The table below lists the mean nearest-neighbour distance, electron affinity and ionisation energy of 11 films with (010) faces, calculated with PBE in VASP 6.6.1.

| crystal | crystal structure | film | mean nearest-neighbour distance (Å) | electron affinity (eV) | ionisation energy (eV) |
|---|---|---|---|---|---|
| Ba2AlSb(010) | Amm2 | 5.2 Å | 3.071 | 2.3 | 2.38 |
| BiSb3Te3Se3(010) | Cm | 4.2 Å | 2.681 | 3.5 | 4.98 |
| Al3Ga2Sb2As3(010) | Cm | 8.4 Å | 2.513 | 4.0 | 4.99 |
| Al2GaAs3(010) | Imm2 | 6.1 Å | 2.472 | 4.8 | 5.17 |
| Al2SbP(010) | Cm | 10.4 Å | 2.441 | 4.4 | 5.20 |
| AlGaInP3(010) | Imm2 | 8.0 Å | 2.395 | 4.1 | 5.37 |
| ZrTiS4(010) | P2_1/m | 7.5 Å | 2.336 | 5.4 | 6.49 |
| CuAgS2(010) | P2_1/c | 7.0 Å | 2.279 | 5.3 | 5.34 |
| Ba2TaBiO6(010) | C2/m | 12.2 Å | 2.143 | 2.6 | 5.19 |
| Si4SeO7(010) | – | 9 Å, Se at the surface | 1.643 | 5.0 | 5.70 |
| SiO2(010) | Cc | 13.2 Å | 1.594 | 5.0 | 6.56 |

The ionisation energy ranges from 2.38 eV for Ba2AlSb(010) to 6.56 eV for SiO2(010). A higher ionisation energy mostly goes together with a smaller mean nearest-neighbour distance in this table.

One departure from the trend concerns AlGaInP3(010) and Ba2TaBiO6(010). With an ionisation energy of 5.37 eV, AlGaInP3(010) lies above Ba2TaBiO6(010) at 5.19 eV, but its mean nearest-neighbour distance, 2.395 Å, is larger than that of Ba2TaBiO6(010), 2.143 Å. ZrTiS4(010) and SiO2(010) have nearly the same ionisation energy (6.49 eV and 6.56 eV), yet their mean nearest-neighbour distances differ clearly, at 2.336 Å and 1.594 Å. The mean ionisation energy is 4.39 eV for the 4 crystals that contain antimony and 5.69 eV for all other crystals in the table.